## Computed values of mean nearest-neighbour distance and density for crystals of space group Pmm2

The following values of mean nearest-neighbour distance and density were obtained from PBEsol calculations in SIESTA 5.4.2 for 17 crystals of space group Pmm2.

| crystal | mean nearest-neighbour distance (Å) | density (g/cm³) |
|---|---|---|
| Au12Sn3Sb | 2.93 | 15.70 |
| In2Ag3Au3 | 2.88 | 12.95 |
| CuAu2Pd3Sn2 | 2.79 | 12.80 |
| Cu3Pd3Sn2 | 2.69 | 10.40 |
| HfTa2NbSi4 | 2.64 | 9.65 |
| Co3Ag3Sn2 | 2.64 | 9.91 |
| Nb4Zn3Ga6Si3 | 2.61 | 7.42 |
| ZnBeHg2Te4 | 2.61 | 6.79 |
| TiTaSiGe | 2.58 | 8.82 |
| GaCu6Sn | 2.56 | 9.07 |
| Ti2TaVSi4 | 2.55 | 6.42 |
| Zn4PTe2Br | 2.44 | 4.97 |
| Si7Ge | 2.37 | 2.70 |
| AlIn2BAs4 | 2.34 | 5.08 |
| AlGaSbN | 2.15 | 5.22 |
| TaFePb2O6 | 2.10 | 9.88 |
| ZrTi2Pb3O9 | 2.04 | 7.94 |

Of all crystals listed, Au12Sn3Sb has the largest mean nearest-neighbour distance (2.93 Å), while ZrTi2Pb3O9 has the smallest (2.04 Å). The mean nearest-neighbour distance broadly follows the density: where the density is higher, the mean nearest-neighbour distance is mostly larger too. One exception concerns TaFePb2O6 and ZnBeHg2Te4. The density is higher for TaFePb2O6 (9.88 g/cm³) than for ZnBeHg2Te4 (6.79 g/cm³), while the mean nearest-neighbour distance of TaFePb2O6, at 2.10 Å, is smaller than that of ZnBeHg2Te4, at 2.61 Å. The tendency is also not followed by ZrTi2Pb3O9 relative to Zn4PTe2Br. At 7.94 g/cm³, the density of ZrTi2Pb3O9 is higher than that of Zn4PTe2Br (4.97 g/cm³), whereas the mean nearest-neighbour distance of ZrTi2Pb3O9, at 2.04 Å, is smaller than that of Zn4PTe2Br, at 2.44 Å. For Co3Ag3Sn2 and TaFePb2O6, the density is nearly equal (9.91 g/cm³ and 9.88 g/cm³), while the mean nearest-neighbour distance differs markedly (2.64 Å and 2.10 Å).